## Density and mean nearest-neighbour distance of crystals with the fluorite structure

With tblite 0.8.0, the density and mean nearest-neighbour distance were computed at the GFN1-xTB level for 7 crystals with the fluorite structure, which are collected in the following table. The mean atomic mass listed in the table follows from the formula of each crystal rather than from the computed results.

```json
[
  {"crystal": "ZrS2", "density (g/cm³)": 4.2, "mean nearest-neighbour distance (Å)": 2.709, "mean atomic mass (u)": 52},
  {"crystal": "TiS2", "density (g/cm³)": 3.6, "mean nearest-neighbour distance (Å)": 2.552, "mean atomic mass (u)": 37},
  {"crystal": "TiO2", "density (g/cm³)": 4.9, "mean nearest-neighbour distance (Å)": 2.066, "mean atomic mass (u)": 27},
  {"crystal": "CuCl2", "density (g/cm³)": 3.9, "mean nearest-neighbour distance (Å)": 2.643, "mean atomic mass (u)": 45},
  {"crystal": "ZrSe2", "density (g/cm³)": 6.0, "mean nearest-neighbour distance (Å)": 2.825, "mean atomic mass (u)": 83},
  {"crystal": "CoSi2", "density (g/cm³)": 4.7, "mean nearest-neighbour distance (Å)": 2.371, "mean atomic mass (u)": 38},
  {"crystal": "SiGe2", "density (g/cm³)": 4.9, "mean nearest-neighbour distance (Å)": 2.675, "mean atomic mass (u)": 58}
]
```

At the upper end of the range of mean nearest-neighbour distance lies ZrSe2 with 2.825 Å. At the lower end lies TiO2 with 2.066 Å. Crystals with a larger mean nearest-neighbour distance tend to have a higher mean atomic mass as well. An exception to this tendency is ZrS2: its mean nearest-neighbour distance is larger than that of SiGe2 (2.709 Å against 2.675 Å), yet its mean atomic mass is lower (52 u against 58 u).